For this part of the report, 11 crystals that contain titanium were calculated with PBEsol in VASP, and their Grüneisen parameter, elastic constant C13 and volume per atom are given in the table.

```
crystal	structure	Grüneisen parameter at 300 K	C13 (GPa)	volume per atom (Å³)
Hf3TiB8	P6/mmm	1.36	128.6	9.4
Ti2NbCN2	I4mm	1.74	117.5	9.9
TiTaC2	R-3m	1.68	171.4	10.5
Hf2TiN3	P-3m1	1.83	194.4	10.7
TiSi3C4	P3m1	0.60	83.9	11.0
TiSi2C3	I-4m2	0.61	139.2	11.2
CdTiO3	R-3	1.42	108.5	11.8
TiNbC	R3m	1.01	115.4	13.3
TiAlRu2	P4/mmm	1.75	149.3	13.7
Ti2CuRu	P4/mmm	1.87	144.4	14.0
TiAlCu	I4mm	1.67	110.3	14.1
```

Hf2TiN3 had the highest elastic constant C13 of all the crystals, 194.4 GPa, whereas the elastic constant C13 of TiSi3C4 was the lowest, 83.9 GPa. Crystals with a larger Grüneisen parameter tended to have a higher elastic constant C13 as well. TiAlCu and TiSi2C3 went against this. With 1.67, TiAlCu had a larger Grüneisen parameter than TiSi2C3, which had 0.61. Even so, the elastic constant C13 of TiAlCu, 110.3 GPa, was lower than that of TiSi2C3, 139.2 GPa. Although the Grüneisen parameter of TiTaC2 (1.68) was very close to that of TiAlCu (1.67), the elastic constant C13 was clearly different: 171.4 GPa for TiTaC2 and 110.3 GPa for TiAlCu.